### Table of elastic constant C13, minimum direct gap and minimum optical phonon frequency for crystals that contain platinum

The table lists elastic constant C13, minimum direct gap and minimum optical phonon frequency for 11 crystals that contain platinum. All values were calculated with PBEsol in VASP.

\begin{tabular}{lrrrr}
\hline
crystal & structure & C13 (GPa) & minimum direct gap (eV) & min. optical phonon at Γ (cm⁻¹) \\
\hline
Cs2PtGe2 & P-3m1 & 3 & 0.28 & 12 \\
Cs2PtC2 & P-3m1 & 10 & 1.21 & 27 \\
Ti2Pt2SiGe & R3m & 114 & 1.19 & 90 \\
Hf2NiPtSn2 & R3m & 94 & 1.11 & 90 \\
Rb2PtCl4 & P4/mmm & 9 & 1.96 & 63 \\
SrPtTeO6 & P312 & 63 & 2.34 & 125 \\
LiPt2S3 & R-3m & 28 & 0.78 & 75 \\
K2PtBr4 & P4/mmm & 6 & 1.43 & 48 \\
K2PtH4 & I4/mmm & 12 & 2.64 & 95 \\
Hf2NiPtGe2 & R3m & 101 & 1.28 & 87 \\
Ti2NiPtGe2 & R3m & 105 & 1.21 & 109 \\
\hline
\end{tabular}

A higher elastic constant C13 mostly goes with a higher minimum optical phonon frequency. This is a tendency, not a strict rule. Compare Ti2Pt2SiGe with SrPtTeO6. The elastic constant C13 of Ti2Pt2SiGe is higher: 114 GPa against 63 GPa. The minimum optical phonon frequency of Ti2Pt2SiGe is lower: 90 cm⁻¹ against 125 cm⁻¹.

Hf2NiPtGe2 and K2PtH4 likewise run against the tendency. The elastic constant C13 of Hf2NiPtGe2, 101 GPa, is higher than that of K2PtH4, 12 GPa. The minimum optical phonon frequency of Hf2NiPtGe2, 87 cm⁻¹, is still lower than that of K2PtH4, 95 cm⁻¹. In the table, 3 crystals contain nickel. Their mean elastic constant C13 is 100 GPa, against 31 GPa for the rest. The elastic constant C13 ranges from 3 GPa for Cs2PtGe2 to 114 GPa for Ti2Pt2SiGe.